We calculated maximum gap near the Fermi level and maximum atomic spin moment for 6 point defects in crystals that contain magnesium with HSE06+D3(BJ), using VASP, and put the results in the table below. All structures had already been relaxed with PBEsol before these calculations.

\begin{tabular}{lrrrr}
\hline
crystal & crystal structure & defect & max. gap near the Fermi level (eV) & max. spin moment of an atom (μB) \\
\hline
Mg4TeSe3 & P-43m & Cl-doped, cell of 32 atoms & 2.22 & 0.014 \\
LaMg2Te3F & P-6m2 & F vacancy, +1.6\% biaxial strain in the (0001) plane, cell of 27 atoms & 0.93 & 0.110 \\
MgZnO2 & R-3m & Mg vacancy, cell of 27 atoms & 3.95 & 0.196 \\
MgCdTe2 & P3m1 & Sb-doped, +1.6\% biaxial strain in the (0001) plane, cell of 36 atoms & 1.54 & 0.208 \\
MgZnTe2 & P-4m2 & 6.25\% Sb & 1.39 & 0.276 \\
MgSiN2 & Pna2\_1 & Ag-doped, cell of 32 atoms & 3.50 & 0.296 \\
\hline
\end{tabular}

Ag-doped MgSiN2 has the largest maximum atomic spin moment here, 0.296 μB. At the other end is Cl-doped Mg4TeSe3, with 0.014 μB. Between maximum gap near the Fermi level and maximum atomic spin moment there's no clear relation in this table.